Calculations with r2SCAN in GPAW provided the band gap and surface energy of the 13 films that contain arsenic listed here.

```
crystal          crystal structure    film  band gap (eV)  surface energy (J/m²)
Ga3AlAs4(11-20)               P3m1   4.0 Å            2.2                   0.57
Al2InSbAs2(100)               Imm2   4.2 Å            1.8                   0.54
Tl3AsSe3(11-20)                R3m  14.7 Å            1.3                   0.24
In3As2P(100)                 I-4m2   8.5 Å            1.3                   0.61
Al3SbAs2(11-20)               P3m1   8.3 Å            1.2                   0.70
Al2SbAs(11-20)                 R3m   8.4 Å            1.2                   0.66
Al2GaAs3(11-20)               P3m1  10.1 Å            1.1                   0.82
Al4Sb2AsP(010)                  Cm  10.4 Å            0.8                   0.66
Al4GaAs5(010)                   Cm   6.0 Å            0.7                   0.88
Ga2AsP(11-20)                  R3m   6.0 Å            0.6                   0.84
MgSiAs2(110)                 I-42d   6.3 Å            0.6                   0.75
YAs(001)                 rock salt  23.0 Å            0.0                   0.74
FeAs2(100)                    Pnnm  13.1 Å            0.0                   2.28
```

Among these crystals, the surface energy is highest for FeAs2(100), at 2.28 J/m², and lowest for Tl3AsSe3(11-20), at 0.24 J/m². As a tendency, the surface energy is lower for the crystals with a larger band gap. The tendency fails for Al4GaAs5(010) and YAs(001). Although Al4GaAs5(010) has the larger band gap, 0.7 eV against 0.0 eV, its surface energy of 0.88 J/m² is higher than the 0.74 J/m² of YAs(001).